## Crystals of three elements and their calculated densities of states near the Fermi level

This brief covers 17 crystals of three elements. Their densities of states near the Fermi level, as listed in the table, were calculated with PBE in Quantum ESPRESSO 7.5. Prior to these calculations, all structures were relaxed using PBEsol. The values of mean atomic mass derive from the composition, not from the calculations.

| crystal | structure | mean atomic mass (u) | DOS within 0.2 eV of the Fermi level (states/eV per atom) |
|---|---|---|---|
| GePb5C2 | R3m | 142 | 0.32 |
| VCoO4 | Cmmm | 29 | 0.48 |
| Ta3SiGe4 | P-43m | 108 | 0.68 |
| YZnNi4 | Cmmm | 65 | 0.66 |
| LuNbMo4 | F-43m | 109 | 0.51 |
| Hf4WC5 | R-3m | 96 | 0.20 |
| Al3Pt4Ir | P3m1 | 132 | 0.50 |
| HfTiN | Pmn2_1 | 80 | 0.45 |
| Si4GeSn3 | R3m | 68 | 0.18 |
| LiPbAs | P4_2/mmc | 96 | 0.22 |
| InCuAu2 | P3m1 | 143 | 0.27 |
| Co2PtSi6 | Immm | 53 | 0.30 |
| NiAsTe | Immm | 87 | 0.60 |
| CdCuO2 | P-4m2 | 52 | 0.25 |
| NiCu4Ag2 | I4mm | 76 | 0.36 |
| LiPtF6 | R-3 | 40 | 0.97 |
| Zr2Hf3N5 | Immm | 79 | 0.29 |

For these crystals, mean atomic mass and density of states near the Fermi level vary largely independently of one another.